Debye temperature and elastic constant C11 of crystals that contain aluminium: calculated values

The table lists the calculated Debye temperature and elastic constant C11 of 13 crystals that contain aluminium, obtained at the SevenNet-0 level with SevenNet 0.13.0.

| crystal | structure | elastic Debye temperature (K) | C11 (GPa) |
|---|---|---|---|
| Al2Ga3InN6 | P3m1 | 577.3 | 293.90 |
| Al2Ga3InP6 | P3m1 | 338.3 | 114.62 |
| GaAlAs2 | R3m | 305.4 | 107.79 |
| AlCo3C | Pm-3m | 524.1 | 354.86 |
| AlInCu | half-Heusler | 202.3 | 96.26 |
| Al4SbPN2 | P3m1 | 322.5 | 104.10 |
| ScAlIn2O6 | R3 | 517.2 | 291.59 |
| MgAlGaSe4 | I-4 | 237.7 | 48.33 |
| SrZrAl2O6 | P4/mmm | 691.3 | 337.32 |
| LaLu2AlO6 | R3 | 395.5 | 256.43 |
| AlCoCu | P3m1 | 410.0 | 226.07 |
| YAl3 | Cu3Au type | 362.7 | 104.19 |
| TiAl2Ag | P4/mmm | 289.2 | 114.32 |

The elastic constant C11 and the Debye temperature tended to go up together in this table. One exception was TiAl2Ag compared with Al4SbPN2. Its elastic constant C11 was higher, at 114.32 GPa versus 104.10 GPa, but its Debye temperature, at 289.2 K, was lower than the 322.5 K of Al4SbPN2. The 3 crystals that contain oxygen had a mean elastic constant C11 of 295.11 GPa, the rest one of 156.44 GPa.